# A survey of volume per atom, density, electronic permittivity and static permittivity in crystals of three elements

What follows is a table of 6 crystals of three elements, each given with its volume per atom, density, electronic permittivity and static permittivity. None of these figures was measured: they come from calculations with PBE+D3(BJ), carried out in VASP 6.6.1.

| crystal | structure | volume per atom (Å³) | density (g/cm³) | electronic relative permittivity | static relative permittivity |
|---|---|---|---|---|---|
| PtSO | R3m | 16.8 | 8.00 | 9.631 | 13.0 |
| Au2BrCl | I-4m2 | 26.3 | 8.05 | 5.626 | 6.0 |
| Sb2I3Cl3 | P31m | 35.2 | 4.31 | 5.810 | 23.5 |
| WMoO4 | Cm | 11.5 | 8.29 | 9.346 | 11.0 |
| PtSn2S6 | P-3m1 | 20.8 | 5.53 | 10.751 | 16.3 |
| PtSnS4 | C2/m | 20.8 | 5.87 | 11.072 | 15.4 |

Crystals with a higher static permittivity tend, on the whole, to have a lower density. The tendency does not hold everywhere. For WMoO4, the static permittivity is 11.0, above the 6.0 of Au2BrCl, but the density of WMoO4, 8.29 g/cm³, is higher than that of Au2BrCl, 8.05 g/cm³. The density ranges from 4.31 g/cm³ for Sb2I3Cl3 to 8.29 g/cm³ for WMoO4.